Listed below are 12 crystals that contain yttrium with their minimum direct gaps, as obtained from PBEsol calculations in FLEUR MaX-R8.1. All structures had been relaxed with PBE before these calculations. The mean atomic mass follows directly from the formula of each crystal and is not a result of the calculations.

| crystal | minimum direct gap (eV) | mean atomic mass (u) |
|---|---|---|
| YScAlN3 (I4mm) | 0.513 | 33.8 |
| NaYO2 (R-3m) | 4.147 | 36.0 |
| LaYAl2O6 (I-42m) | 3.594 | 37.8 |
| YScGa2N4 (R3m) | 1.091 | 41.2 |
| LaYF6 (P2/m) | 6.565 | 42.7 |
| Y3GaO6 (R3) | 4.089 | 43.2 |
| Y3Sc3InN7 (R3m) | 0.940 | 43.9 |
| NaYS2 (R-3m) | 3.012 | 44.0 |
| KYS2 (R-3m) | 2.947 | 48.0 |
| YScInN3 (P-3m1) | 0.884 | 48.5 |
| YTaN2F2 (P-4m2) | 2.073 | 56.0 |
| RbYS2 (R-3m) | 2.888 | 59.6 |

The minimum direct gap is largest for LaYF6 (6.565 eV) and smallest for YScAlN3 (0.513 eV). Sorting the entries by minimum direct gap does not bring the mean atomic mass into any clear order. The values NaYS2 3.012 eV, KYS2 2.947 eV, RbYS2 2.888 eV show a fall in minimum direct gap with each step down the group. Splitting the table into the 4 crystals that contain scandium and the rest gives a mean minimum direct gap of 0.857 eV for the first group and 3.664 eV for the second.